This table covers 6 point defects in crystals that contain chlorine. For each one it gives the substitution energy and distance to the site's neighbours. We calculated these with MACE-MPA-0, using MACE.

```
crystal     crystal structure                             defect  substitution energy (eV)  mean distance to neighbours (Å)
FeCl3                       –  Hf-doped, sheet, cell of 32 atoms                      -5.8                            2.461
CrCl3                       –  Mg-doped, sheet, cell of 32 atoms                      -1.6                            2.515
Ag3BrCl2                 Immm         Mg-doped, cell of 30 atoms                      -2.8                            2.618
Ca3PCl3                 Pm-3m          C-doped, cell of 28 atoms                       3.9                            2.627
Cs2AlAgCl6              Fm-3m         Ge-doped, cell of 40 atoms                       2.5                            2.649
Y2PCl3                 P4/mmm         Si-doped, cell of 24 atoms                       2.1                            2.834
```

There is a trend in the table. Crystals with a higher substitution energy tend to have a larger distance to the site's neighbours. An exception is C-doped Ca3PCl3. Its substitution energy is higher than that of Si-doped Y2PCl3, at 3.9 eV against 2.1 eV. Its distance to the site's neighbours is smaller, though, at 2.627 Å against 2.834 Å. In the table, the distance to the site's neighbours ranges from 2.461 Å for Hf-doped FeCl3 to 2.834 Å for Si-doped Y2PCl3. So Si-doped Y2PCl3 has the largest distance to the site's neighbours and Hf-doped FeCl3 the smallest distance to the site's neighbours.

All defects here are neutral. The energies assume that atoms are exchanged with the pure elements.